This entry records density of states near the Fermi level, longitudinal speed of sound and Debye temperature for 11 crystals of space group P3m1. None of the values are measured: each comes from an r2SCAN calculation in the unnamed code.

| crystal | DOS within 0.2 eV of the Fermi level (states/eV per atom) | longitudinal speed of sound (km/s) | elastic Debye temperature (K) |
|---|---|---|---|
| AlIn3Sb3N | 0.142 | 3.62 | 179 |
| HfWSi | 0.428 | 4.12 | 215 |
| Cu2RhIr | 0.897 | 5.19 | 386 |
| HfWN | 0.304 | 5.37 | 412 |
| Ta3MoC2 | 0.290 | 5.86 | 455 |
| Ta2VWC2 | 0.401 | 5.83 | 458 |
| TiAl2W3C2 | 0.395 | 5.81 | 467 |
| ZrNbN | 0.256 | 6.94 | 515 |
| TiMoN | 0.415 | 7.65 | 614 |
| TiAl2Mo3C2 | 0.356 | 7.46 | 618 |
| Zr2MoC2N | 0.348 | 8.07 | 684 |

Of the crystals listed, Cu2RhIr has the highest density of states near the Fermi level, at 0.897 states/eV per atom, whilst AlIn3Sb3N has the lowest, at 0.142 states/eV per atom. As far as this table goes, knowing the longitudinal speed of sound of a crystal tells one little about its density of states near the Fermi level. Averaged over the 5 crystals that contain nitrogen, the density of states near the Fermi level is 0.293 states/eV per atom. For the remainder the average is 0.461 states/eV per atom.